**On the distance to the site's neighbours and change in volume per atom of point defects in crystals that contain selenium**

Calculations with r2SCAN+D3(BJ) in the unnamed code gave the distance to the site's neighbours and change in volume per atom of 18 point defects in crystals that contain selenium, which are collected in the table below.

\begin{tabular}{lrrrr}
\hline
crystal & crystal structure & defect & mean distance to neighbours (Å) & change in volume (\%) \\
\hline
ZrTiSe4 & P2/m & 25\% Bi & 3.01 & 5.257 \\
TiSe2 & CdI2 type & 25\% Hf & 2.63 & 4.196 \\
TiSe5 & Cmcm & 10\% Bi & 2.91 & 2.393 \\
Cu2ZnSnSe4 & I-4 & I-doped, cell of 40 atoms & 2.78 & 2.170 \\
Ti3SeS5 & P3m1 & Br-doped, cell of 36 atoms & 2.65 & 1.117 \\
HfSe2 & CdI2 type & Bi-doped, cell of 27 atoms & 2.99 & 0.929 \\
WSe2 & P6\_3/mmc & 25\% Rh & 2.47 & 0.180 \\
SrYCuSe3 & Cmcm & 16.7\% Pd & 2.58 & 0.136 \\
Pt2TeSe2S & P3m1 & 11.1\% Cl & 2.55 & -0.001 \\
WMoSe2S2 & P3m1 & As-doped, cell of 36 atoms & 2.52 & -0.024 \\
Hf2TeSeS2 & P3m1 & 12.5\% Sc & 2.54 & -0.053 \\
Pt5Te2Se8 & P-3m1 & P-doped, cell of 45 atoms & 2.42 & -0.361 \\
HfSn2SeS5 & P3m1 & P-doped, cell of 36 atoms & 2.61 & -0.456 \\
Bi3Se4 & R-3m & Ge-doped, cell of 28 atoms & 2.94 & -0.999 \\
TaSe2 & P6\_3/mmc & N-doped, cell of 24 atoms & 2.02 & -1.431 \\
InSe & R3m & B-doped, cell of 28 atoms & 2.23 & -1.935 \\
ReWMo2Se8 & Imm2 & 12.5\% P & 2.41 & -4.051 \\
Se & P3\_121 & 11.1\% Al & 2.54 & -16.246 \\
\hline
\end{tabular}

The distance to the site's neighbours ranged from 2.02 Å for N-doped TaSe2 to 3.01 Å for ZrTiSe4 with 25% Bi. On the whole, where the change in volume per atom was larger, the distance to the site's neighbours was larger too.

Compared with Ge-doped Bi3Se4, WSe2 with 25% Rh had a larger change in volume per atom, 0.180 % against -0.999 %, and yet a smaller distance to the site's neighbours, 2.47 Å against 2.94 Å, contrary to the tendency. Averaged over the 4 crystals that contain titanium, the distance to the site's neighbours was 2.80 Å, and over the remaining ones 2.54 Å.